## Band gap and formation energy of crystals of space group C2 that contain sulfur, calculated values

Here are the calculated band gap and formation energy for 12 crystals of space group C2 that contain sulfur, obtained with PBE in GPAW 26.7.0. For completeness: the mean atomic mass is derived from the formula alone.

```
crystal     band gap (eV)  mean atomic mass (u)  formation energy (eV/atom)
In2Ag2Se3S          0.000                 89.29                       -0.43
In4SeS5             0.000                 69.86                       -0.52
Sn3TeSeS            0.000                 99.13                       -0.35
Sn6Te3Se2S          0.000                107.09                       -0.33
In2Ag2SeS3          0.217                 77.57                       -0.44
Ge6Te3Se2S          0.255                 84.05                       -0.14
Pb6Te3Se2S          0.543                151.33                       -0.46
SiGe3S8             1.550                 41.87                       -0.34
Ge2TeS3             1.571                 61.51                       -0.24
Ge2Se3S             1.718                 69.04                       -0.28
Si3SnS8             2.259                 38.29                       -0.56
Si2SeS3             2.833                 38.55                       -0.57
```

Of the crystals in the table, Ge6Te3Se2S has the highest formation energy, -0.14 eV/atom, and Si2SeS3 the lowest formation energy, -0.57 eV/atom. I see no clear link between the formation energy and the mean atomic mass here.

With PBE, calculated band gaps usually come out smaller than measured ones.